For 7 point defects in crystals that contain tungsten, defect formation energy and maximum gap near the Fermi level were calculated with PBEsol, using Quantum ESPRESSO. The results are collected below.

| crystal | crystal structure | defect | defect formation energy (eV) | max. gap near the Fermi level (eV) |
|---|---|---|---|---|
| WMoO6 | P4mm | O vacancy (next to 1 Mo and 1 W), cell of 31 atoms | 2.86 | 0.9 |
| ZnCdW2O8 | P2 | H interstitial, cell of 25 atoms | 0.85 | 2.7 |
| WS2 | – | S-on-W antisite, sheet, cell of 36 atoms | 7.36 | 0.6 |
| Ba2ZnWO6 | Fm-3m | W-on-Zn antisite, cell of 40 atoms | 1.04 | 1.9 |
| HfWO5 | Pmc2_1 | Li interstitial, cell of 29 atoms | −0.75 | 2.4 |
| W3MoO12 | P4 | O vacancy (site 3 of 6), cell of 31 atoms | 2.65 | 0.9 |
| W4S3O5 | – | O vacancy (site 3 of 4), sheet, cell of 35 atoms | 4.46 | 0.9 |

A higher defect formation energy tends to come with a smaller maximum gap near the Fermi level. The H interstitial in ZnCdW2O8 and the Li interstitial in HfWO5 go against this. The H interstitial in ZnCdW2O8 has the higher defect formation energy (0.85 eV against −0.75 eV), yet its maximum gap near the Fermi level, 2.7 eV, is larger than that of the Li interstitial in HfWO5, 2.4 eV. The S-on-W antisite in WS2 has the highest defect formation energy in the table (7.36 eV), and the Li interstitial in HfWO5 has the lowest defect formation energy (−0.75 eV). The defects are neutral, and their energies are for atoms exchanged with the pure elements.